### Substitution energy and maximum gap near the Fermi level for a set of strontium-doped crystals that contain oxygen

We calculated substitution energy and maximum gap near the Fermi level for 7 strontium-doped crystals that contain oxygen. The method was PBEsol, and the program was GPAW.

| crystal | crystal structure | defect | substitution energy (eV) | max. gap near the Fermi level (eV) |
|---|---|---|---|---|
| KClO3 | R3m | Sr-doped, cell of 35 atoms | 0.452 | 4.52 |
| Ba3Hf2SnO9 | P4/mmm | Sr-doped, cell of 30 atoms | 0.171 | 2.75 |
| NaScO2 | R-3m | Sr-doped, +4.5% biaxial strain in the (0001) plane, cell of 28 atoms | 0.092 | 3.87 |
| Ba2HfTiO6 | Fm-3m | Sr-doped, cell of 40 atoms | 0.005 | 2.43 |
| BaSnO3 | cubic perovskite | Sr-doped, cell of 35 atoms | 0.075 | 0.90 |
| Ba2ZrSnO6 | P4/mmm | Sr-doped, cell of 30 atoms | 0.147 | 2.41 |
| K3NaS2O8 | P-3m1 | Sr-doped, cell of 42 atoms | 1.291 | 5.18 |

For the maximum gap near the Fermi level, Sr-doped BaSnO3 marks the low end of the table and Sr-doped K3NaS2O8 the high end. Where the substitution energy is higher, the maximum gap near the Fermi level is usually larger too. Sr-doped Ba3Hf2SnO9 and Sr-doped NaScO2 go against the tendency. The substitution energy is higher for Sr-doped Ba3Hf2SnO9, at 0.171 eV against 0.092 eV. Its maximum gap near the Fermi level is still smaller, at 2.75 eV against 3.87 eV. The mean maximum gap near the Fermi level is 2.12 eV among the 4 crystals that contain barium. It is 4.52 eV among the others. The defect energies refer to the pure elements as the source and sink of atoms. The defects carry no charge.